## Crystals that contain gallium: formation energy and effective hole mass

For 10 crystals that contain gallium I calculated the formation energy and effective hole mass with PBE, using CP2K. The results are in the table below. Mean atomic masses are not from the calculations but from the formulas.

```
crystal       structure  mean atomic mass (u)  formation energy (eV/atom)  hole mass (mₑ)
TaGaO4           Pmc2_1                    52                     −2.3661            2.49
Sc2GaInO6            R3                    37                     −2.5412            1.84
Y3Al2GaO9         P-3m1                    36                     −2.9094            0.76
ScGaO3              R3m                    33                     −2.4411            0.64
YSc3GaN5             Cm                    36                     −1.4818            0.59
ScAlGaN3           Imm2                    31                     −1.0199            0.49
AlGa5N6            P31m                    38                     −0.6129            0.45
AlGa4P5            Imm2                    46                     −0.4974            0.22
GaAuGeSe4           I-4                    94                     −0.3224            0.18
Al3Ga2Sb2As3         Cm                    69                     −0.3170            0.11
```

Sorting by formation energy puts the crystals roughly, but not exactly, in order of falling effective hole mass. One case against the trend: for TaGaO4 the formation energy is −2.3661 eV/atom and the effective hole mass is 2.49 mₑ, for Y3Al2GaO9 the formation energy is −2.9094 eV/atom and the effective hole mass is 0.76 mₑ. The higher formation energy here comes with the larger effective hole mass. The highest formation energy in the table belongs to Al3Ga2Sb2As3 (−0.3170 eV/atom), the lowest to Y3Al2GaO9 (−2.9094 eV/atom).